**Point defects in crystals that contain cadmium and their density of states near the Fermi level and distance to the site's neighbours**

The table below lists the density of states near the Fermi level and distance to the site's neighbours of 8 point defects in crystals that contain cadmium, all calculated with r2SCAN in VASP.

| crystal | crystal structure | defect | DOS within 0.4 eV of the Fermi level (states/eV per atom) | mean distance to neighbours (Å) |
|---|---|---|---|---|
| SrCd | CsCl type | K-doped, cell of 32 atoms | 0.721 | 3.579 |
| CdPd5Se | P4/mmm | 10% Pt | 0.336 | 2.810 |
| Cd | hcp | 6.25% Ag, +2% biaxial strain in the (0001) plane | 0.307 | 3.085 |
| CdPd5As | P4/mmm | 10% Zn | 0.256 | 2.824 |
| CdO | rock salt | 6.25% As | 0.233 | 2.570 |
| CdSnSe2 | P4/mmm | In-doped, cell of 32 atoms | 0.191 | 3.049 |
| Cd2SnSe2S | P3m1 | 12.5% Ga | 0.136 | 2.804 |
| Cd3SeS2 | P-3m1 | 25% Bi | 0.114 | 3.151 |

If we set the distance to the site's neighbours against the density of states near the Fermi level, no clear pattern emerges for these crystals. No crystal in the table exceeds K-doped SrCd in distance to the site's neighbours, which reaches 3.579 Å there, and none falls below CdO with 6.25% As, at 2.570 Å.